For 15 crystals that contain gallium, formation energy, volume per atom and density were calculated with SevenNet-l3i5 using SevenNet. The results are tabulated below. The mean atomic mass is not a calculated result but follows from the formula.

```
crystal	structure	formation energy (eV/atom)	volume per atom (Å³)	density (g/cm³)	mean atomic mass (u)
TaGa3	I4/mmm	-0.17	16.095	10.1	98
YGaPt	P-62m	-1.10	20.001	9.8	118
Al7GaAu4	P-43m	-0.42	18.709	7.7	87
Sr2TaGaO6	P4/mbm	-2.74	12.718	6.8	52
GaIn2	P-62m	0.04	24.956	6.6	100
GaMo4Se8	F-43m	-0.60	21.034	6.6	83
GaIn4As4N	I4mm	0.09	21.798	6.4	84
Ga2PbO4	Ama2	-1.67	15.797	6.2	59
AlGaPbO4	Cc	-2.08	15.258	5.7	53
Ga5InSbAs5	P3m1	-0.26	25.759	5.2	80
Nb3Ga3N8	Pm	-0.53	14.199	5.0	43
Ga4As3P	Cm	-0.35	22.915	4.8	67
ScGaO3	Cm	-2.61	11.639	4.6	33
Sc3GaN4	P-6m2	-1.40	13.027	4.2	33
Al4GaAs5	R3m	-0.48	23.654	3.9	55
```

The volume per atom and the formation energy largely follow each other: a larger volume per atom usually comes with a higher formation energy. One exception is Al4GaAs5 compared with TaGa3: its volume per atom is larger (23.654 Å³ against 16.095 Å³), but its formation energy is lower (-0.48 eV/atom against -0.17 eV/atom). With almost equal volume per atom, 16.095 Å³ for TaGa3 and 15.797 Å³ for Ga2PbO4, the two differ clearly in formation energy: -0.17 eV/atom against -1.67 eV/atom.